**Lattice parameter a and density computed for crystals with the rock-salt structure**

Calculations with MS2 in GPAW yielded the lattice parameter a and density of 14 crystals with the rock-salt structure, which are listed below. Unlike the other columns, the mean atomic mass is determined by the formula alone and is not a result of the calculations.

```
crystal,mean atomic mass (u),a (Å),density (g/cm³)
TiC,30,4.327,4.91
ScN,29,4.495,4.31
ZrC,52,4.691,6.64
LuN,94,4.710,12.02
ZnS,49,5.048,5.03
LiCl,21,5.086,2.14
TaSi,105,5.113,10.39
AuCl,116,5.537,9.09
YAs,82,5.802,5.57
CaSe,60,5.937,3.78
LuBi,192,6.122,11.12
YBi,149,6.270,8.03
LaSb,130,6.487,6.34
CsCl,84,6.996,3.27
```

The largest lattice parameter a in the table is that of CsCl, at 6.996 Å, whereas TiC, at 4.327 Å, has the smallest. There is a tendency for the mean atomic mass to increase along with the lattice parameter a: crystals with a larger lattice parameter a mostly have a higher mean atomic mass. Not all crystals follow this pattern. The lattice parameter a is larger for LiCl (5.086 Å) than for ZrC (4.691 Å), whereas the mean atomic mass of LiCl (21 u) is lower than that of ZrC (52 u). Although LiCl and TaSi have nearly the same lattice parameter a (5.086 Å and 5.113 Å), their mean atomic mass differs markedly (21 u and 105 u).